Using G0W0@PBE in VASP, minimum direct gaps were calculated for 13 crystals that contain titanium, and the table gives the results. All structures come from an earlier relaxation with PBEsol, a different method. The mean atomic mass needs no calculation of the crystal, since the formula fixes it.

```
crystal    structure  mean atomic mass (u)  minimum direct gap (eV)
HfTiO4          Pmmn                 48.39                      3.7
ZrTiO4          Cmmm                 33.85                      3.7
Ba2HfTiO6      Fm-3m                 59.70                      3.9
HfTiO4          P6_3                 48.39                      6.3
TiGeO4         I-4m2                 30.75                      4.5
Zr2HfTiO8         Pm                 44.73                      5.7
TiGeO4          P6_3                 30.75                      6.9
HfTiO4        I4_1md                 48.39                      4.1
BaTi2PbO6       Pmm2                 53.63                      3.9
HfTi2GeO8       Pmm2                 39.57                      4.2
Zr2HfTiO8       C222                 44.73                      4.8
Cs2TiCl6       Fm-3m                 58.49                      5.0
TiSi2C3       P6_3mc                 23.34                      1.8
```

Across the table, the minimum direct gap and the mean atomic mass vary without a clear connection. Of the crystals in the table, TiGeO4 (P6_3) has the largest minimum direct gap, 6.9 eV, and TiSi2C3 the smallest minimum direct gap, 1.8 eV.